With VASP 6.6.1, the Fermi velocity, density and volume per atom were computed at the PBEsol level for 15 crystals that contain tungsten, which are collected in the following table.

| crystal | structure | mean Fermi velocity (×10⁵ m/s) | density (g/cm³) | volume per atom (Å³) |
|---|---|---|---|---|
| Ti3W | P4/mmm | 3.034 | 8.42 | 16.148 |
| WSi2 | fluorite | 4.835 | 8.01 | 16.581 |
| MnAl2W | P4/mmm | 3.655 | 8.67 | 14.019 |
| CoW3 | Fm-3m | 2.514 | 17.46 | 14.515 |
| WBC | P-6m2 | 5.162 | 12.75 | 8.971 |
| TaWC2 | P-3m1 | 4.539 | 14.77 | 10.928 |
| NaWO2 | R-3m | 7.179 | 9.63 | 10.297 |
| TiWN2 | R-3m | 6.091 | 11.20 | 9.630 |
| HfWB | P3m1 | 3.357 | 14.34 | 14.406 |
| CuW2 | fluorite | 4.583 | 15.00 | 15.914 |
| WB2 | P6/mmm | 7.450 | 13.08 | 8.693 |
| TaWCN | P3m1 | 4.406 | 15.40 | 10.538 |
| TaPtIrW | Pmm2 | 4.279 | 20.44 | 15.272 |
| TaWN2 | Imm2 | 5.607 | 15.74 | 10.360 |
| HfFe2W | P4/mmm | 3.148 | 14.05 | 14.004 |

Among the listed crystals, the Fermi velocity of WB2 is highest and that of CoW3 is lowest, with 7.450 ×10⁵ m/s and 2.514 ×10⁵ m/s respectively. Crystals with a larger volume per atom tend to have a lower Fermi velocity. An exception to this tendency is WSi2: its volume per atom is larger than that of HfFe2W (16.581 Å³ against 14.004 Å³), yet its Fermi velocity is higher (4.835 ×10⁵ m/s against 3.148 ×10⁵ m/s).